# Crystals that contain copper, calculated densities of states near the Fermi level

This table gives 9 crystals that contain copper with their densities of states near the Fermi level, calculated in CP2K 2026.2 with PBE. Geometries come from an earlier relaxation with PBEsol. The mean atomic mass column comes from the formula, not from the calculations.

| crystal | DOS within 0.2 eV of the Fermi level (states/eV per atom) | mean atomic mass (u) |
|---|---|---|
| Na2NbCuO4 (P-6m2) | 0.20 | 33.3 |
| FeCu2MoSb2 (P4mm) | 1.42 | 87.1 |
| AlCuIr (Fmmm) | 0.42 | 94.2 |
| CuPdSn8 (C222) | 0.39 | 112.0 |
| Al3Cu2Ir (Cmmm) | 0.24 | 66.7 |
| SrNiCuAs2 (I-4m2) | 0.39 | 71.9 |
| MgZnCu (Imma) | 0.23 | 51.1 |
| Al5NiCu2Ag2 (Cm) | 0.24 | 53.6 |
| InNi2CuBi (P3m1) | 0.37 | 100.9 |

A higher density of states near the Fermi level generally goes with a higher mean atomic mass here, though not in every case. Compare FeCu2MoSb2 and CuPdSn8. FeCu2MoSb2 has a higher density of states near the Fermi level (1.42 states/eV per atom vs 0.39 states/eV per atom), but its mean atomic mass is lower: 87.1 u vs 112.0 u.